Results for crystals of two elements: minimum direct gap, Poisson's ratio and elastic constant C11

We calculate the minimum direct gap, Poisson's ratio and elastic constant C11 of 8 crystals of two elements with PBE in VASP, and the table below gives the results. The column of mean atomic masses needs no calculation, since the formula fixes it.

<table>
<tr><th>crystal</th><th>structure</th><th>mean atomic mass (u)</th><th>minimum direct gap (eV)</th><th>Poisson's ratio</th><th>C11 (GPa)</th></tr>
<tr><td>CdCl2</td><td>I-42d</td><td>61.10</td><td>3.353</td><td>0.2738</td><td>5.6</td></tr>
<tr><td>SnS2</td><td>Fd-3m</td><td>60.94</td><td>1.259</td><td>0.2318</td><td>60.5</td></tr>
<tr><td>SiO2</td><td>R32</td><td>20.03</td><td>5.569</td><td>0.3159</td><td>77.5</td></tr>
<tr><td>Ba2O3</td><td>I4_1md</td><td>64.53</td><td>3.173</td><td>0.3185</td><td>86.5</td></tr>
<tr><td>Mg2Ge</td><td>antifluorite</td><td>40.41</td><td>0.962</td><td>0.1678</td><td>108.6</td></tr>
<tr><td>HgF2</td><td>fluorite</td><td>79.53</td><td>0.902</td><td>0.4346</td><td>135.0</td></tr>
<tr><td>SiGe2</td><td>P3m1</td><td>57.78</td><td>0.555</td><td>0.1947</td><td>146.7</td></tr>
<tr><td>OsSi</td><td>P2_13</td><td>109.16</td><td>0.552</td><td>0.3351</td><td>249.2</td></tr>
</table>

The mean atomic mass tends to rise with the Poisson's ratio: where the Poisson's ratio is higher, the mean atomic mass is mostly higher too. SiO2 and SnS2 go against this tendency: SiO2 has the higher Poisson's ratio (0.3159 against 0.2318), yet its mean atomic mass is lower, 20.03 u against 60.94 u. The Poisson's ratio is highest for HgF2, at 0.4346, and lowest for Mg2Ge, at 0.1678.